Crystals that contain tantalum: volume per atom, density and minimum direct gap

Below are volume per atom, density and minimum direct gap of 9 crystals that contain tantalum. None of the values is measured. They were computed in SIESTA 5.4.2 with PBE+U. The mean atomic mass is not a calculated result. It follows from the formula.

```
crystal	structure	volume per atom (Å³)	density (g/cm³)	mean atomic mass (u)	minimum direct gap (eV)
Ta3VS10	Amm2	28.20	3.8	65.3	0.5
K2TaNbO6	R3m	13.18	5.6	44.8	2.1
TaAlO4	P-4m2	10.06	7.5	45.3	3.0
K2TaSbO6	Fm-3m	13.17	6.0	47.7	1.8
TaVCdO6	P-1	13.11	6.2	48.9	2.6
TaNbH2O6	R3	9.19	6.7	37.2	2.8
Li2TaNbO6	R3	10.92	5.8	38.4	3.4
TaNbCu2O6	R3	11.43	7.2	49.7	1.2
K2TaNbO6	Fm-3m	13.02	5.7	44.8	1.7
```

No crystal here exceeds Li2TaNbO6 in minimum direct gap, at 3.4 eV. None falls below Ta3VS10, at 0.5 eV. The mean atomic mass and the minimum direct gap tend to move in opposite directions. Crystals with a higher mean atomic mass mostly have a smaller minimum direct gap. TaVCdO6 and K2TaNbO6 (Fm-3m) form an exception. TaVCdO6 has a higher mean atomic mass (48.9 u against 44.8 u). Its minimum direct gap is larger all the same (2.6 eV against 1.7 eV). TaVCdO6 and TaNbCu2O6 have nearly the same mean atomic mass: 48.9 u and 49.7 u. Their minimum direct gaps differ clearly: 2.6 eV and 1.2 eV.